# Elastic constant C11, formation energy and c-axis lattice thermal conductivity at 300 K across crystals of four elements

This table holds calculated values of the elastic constant C11, formation energy and c-axis lattice thermal conductivity at 300 K for 6 crystals of four elements. The calculations were done in the unnamed plane-wave code at the PBEsol level.

| crystal | structure | C11 (GPa) | formation energy (eV/atom) | c-axis lattice thermal conductivity at 300 K (W/(m K)) |
|---|---|---|---|---|
| AlIn5As2P4 | P3m1 | 100 | -0.095 | 6.75 |
| Mg2ZnCdS4 | P3m1 | 89 | -1.063 | 4.88 |
| AlIn5Sb3As3 | P3m1 | 84 | -0.123 | 4.91 |
| GaCuHg2Se4 | I-4 | 78 | -0.332 | 1.50 |
| ZnCd3Te2Se2 | P3m1 | 70 | -0.464 | 4.33 |
| InAgHg2Te4 | I-42m | 54 | -0.184 | 1.41 |

For the elastic constant C11, the two extremes are AlIn5As2P4, at 100 GPa, and InAgHg2Te4, at 54 GPa. There is a general tendency for the c-axis lattice thermal conductivity at 300 K to be higher in crystals whose elastic constant C11 is higher. An exception appears with Mg2ZnCdS4 and AlIn5Sb3As3. The c-axis lattice thermal conductivity at 300 K of Mg2ZnCdS4 is lower (4.88 W/(m K), against 4.91 W/(m K) for AlIn5Sb3As3), even though Mg2ZnCdS4 has the higher elastic constant C11 (89 GPa, against 84 GPa).